This screening covered 20 point defects in crystals that contain rubidium. Their outward shift of the neighbours, defect formation energy and gap between filled and empty levels were computed with PBEsol in the unnamed code and are collected in the table.

```
crystal        crystal structure                                                            defect  mean outward shift of neighbours (Å)  defect formation energy (eV)  gap between filled and empty levels (eV)
Rb3As5O9                    P31m                         O vacancy (2-fold site), cell of 33 atoms                                  -0.3                           3.5                                     1.203
RbAuIBr2                     P-1                                Au-on-I antisite, cell of 30 atoms                                  -0.3                           1.7                                     0.513
RbInS2                    I4/mcm                                       S vacancy, cell of 31 atoms                                  -0.2                           2.4                                     1.514
RbGaSbH                     P3m1                               Ga-on-Sb antisite, cell of 36 atoms                                  -0.1                           1.5                                     0.373
RbSn2AsBr2                 P-6m2                                      Sn vacancy, cell of 23 atoms                                  -0.1                           0.2                                     0.546
RbTlTe                      Pnma                               Tl-on-Rb antisite, cell of 24 atoms                                  -0.1                           1.4                                     1.134
RbKAl2F8                    Cmmm                         F vacancy (site 3 of 3), cell of 23 atoms                                   0.0                           6.7                                     0.943
Cs3RbI2Br2                  R-3m                                       I vacancy, cell of 31 atoms                                   0.0                           3.7                                     0.000
RbAsF6                       R-3                                       F vacancy, cell of 23 atoms                                   0.0                           3.9                                     0.822
RbCaF3          cubic perovskite                                       F vacancy, cell of 39 atoms                                   0.0                           6.4                                     0.600
Cs3Rb3IBr2Cl3               Cmm2  Cl vacancy (next to 2 Br, 4 Cl, 4 Cs and 4 Rb), cell of 35 atoms                                   0.0                           4.4                                     0.233
RbBF4                       Cmcm                                      Rb vacancy, cell of 35 atoms                                   0.1                           7.6                                     0.000
Rb3KH2F2                  I4/mmm                                       H vacancy, cell of 31 atoms                                   0.1                           1.1                                     0.627
Cs3RbF4                    Pm-3m                        F vacancy (next to 6 Cs), cell of 31 atoms                                   0.1                           6.0                                     0.000
Rb3Cr2Cl9               P6_3/mmc                        Cl vacancy (5-fold site), cell of 27 atoms                                   0.1                           2.3                                     0.452
CsRb3H4                    Pm-3m               H vacancy (next to 2 Cs and 4 Rb), cell of 31 atoms                                   0.1                           0.9                                     0.000
RbKAlAgF6                  F-43m                                       K vacancy, cell of 39 atoms                                   0.1                           4.6                                     0.000
RbMgF3          cubic perovskite                                      Mg vacancy, cell of 39 atoms                                   0.1                          12.6                                     0.000
Cs5RbCl6                   P-3m1                        Cs vacancy (site 1 of 3), cell of 35 atoms                                   0.2                           5.3                                     0.000
RbLaS2                      R-3m                                      La vacancy, cell of 27 atoms                                   0.3                          10.2                                     0.000
```

- On the whole, the larger the outward shift of the neighbours, the smaller the gap between filled and empty levels.
- The rule does not hold for every pair. Although the H vacancy in Rb3KH2F2 has the larger outward shift of the neighbours (0.1 Å, compared with 0.0 Å for the I vacancy in Cs3RbI2Br2), its gap between filled and empty levels of 0.627 eV is larger than the 0.000 eV of the I vacancy in Cs3RbI2Br2.
- The same kind of exception appears for the F vacancy in RbKAl2F8 and the Au-on-I antisite in RbAuIBr2. With 0.0 Å, the F vacancy in RbKAl2F8 has a larger outward shift of the neighbours than the Au-on-I antisite in RbAuIBr2, which has -0.3 Å. Even so, the gap between filled and empty levels of the F vacancy in RbKAl2F8 (0.943 eV) is larger than that of the Au-on-I antisite in RbAuIBr2 (0.513 eV).

Here the defects carry no charge, and the energies refer to atoms taken from or given to the pure elements.